**Table of maximum atomic spin moment, volume per atom and density for crystals of space group Fm-3m that contain fluorine**

Using VASP and r2SCAN, we calculated the maximum atomic spin moment, volume per atom and density for 12 crystals of space group Fm-3m that contain fluorine, and the table shows the results. The mean atomic mass is simply worked out from the formula, not calculated like the other properties.

| crystal | max. spin moment of an atom (μB) | volume per atom (Å³) | mean atomic mass (u) | density (g/cm³) |
|---|---|---|---|---|
| NaMoF6 | 0.886 | 17.69 | 29.12 | 2.73 |
| TiVF6 | 2.401 | 14.82 | 26.60 | 2.98 |
| CsIn2MoF6 | 2.549 | 21.83 | 57.25 | 4.35 |
| RbIn2MoF6 | 2.559 | 19.93 | 52.50 | 4.38 |
| ZrCoF6 | 2.773 | 16.28 | 33.02 | 3.37 |
| Na2MnF6 | 2.776 | 12.08 | 23.88 | 3.28 |
| K2MnF6 | 2.781 | 14.75 | 27.46 | 3.09 |
| TiCoF6 | 2.798 | 14.45 | 27.60 | 3.17 |
| Rb2KCrF6 | 2.845 | 17.10 | 37.60 | 3.65 |
| Cs2KCrF6 | 2.847 | 18.16 | 47.09 | 4.31 |
| K2CoF6 | 3.456 | 14.84 | 27.90 | 3.12 |
| Na2CoF6 | 3.458 | 12.27 | 24.32 | 3.29 |

A higher mean atomic mass mostly comes with a larger volume per atom. The trend does not hold for TiCoF6 and TiVF6. With 27.60 u against 26.60 u, TiCoF6 is the one whose mean atomic mass is higher, but its volume per atom is smaller (14.45 Å³ against 14.82 Å³). The 3 crystals that contain molybdenum have a mean volume per atom of 19.82 Å³, compared with 14.97 Å³ for the rest. CsIn2MoF6 has the largest volume per atom in the table, at 21.83 Å³, and Na2MnF6 the smallest, at 12.08 Å³.